**Properties of crystals of space group Fm-3m that contain bromine: band gaps**

This table gives calculated band gaps for 6 crystals of space group Fm-3m that contain bromine. The calculations used r2SCAN and were run in GPAW 26.7.0. Structural relaxation preceded the calculations and was carried out with PBEsol. No calculation is involved in the mean atomic mass, which is obtained from the formula of each crystal.

```
crystal,band gap (eV),mean atomic mass (u)
K2SeBr6,1.81,70.7
Rb2SnBr6,1.59,85.5
Rb2SbBr6,0.00,85.8
Cs2SnBr6,1.72,96.0
Cs2InAgBr6,0.55,96.8
Cs2TeBr6,2.14,97.0
```

No clear relation between the mean atomic mass and the band gap is apparent in this table. Cs2SnBr6 and Cs2InAgBr6 have nearly the same mean atomic mass (96.0 u and 96.8 u), but their band gap differs clearly: 1.72 eV against 0.55 eV. The largest band gap belongs to Cs2TeBr6 (2.14 eV), the smallest to Rb2SbBr6 (0.00 eV).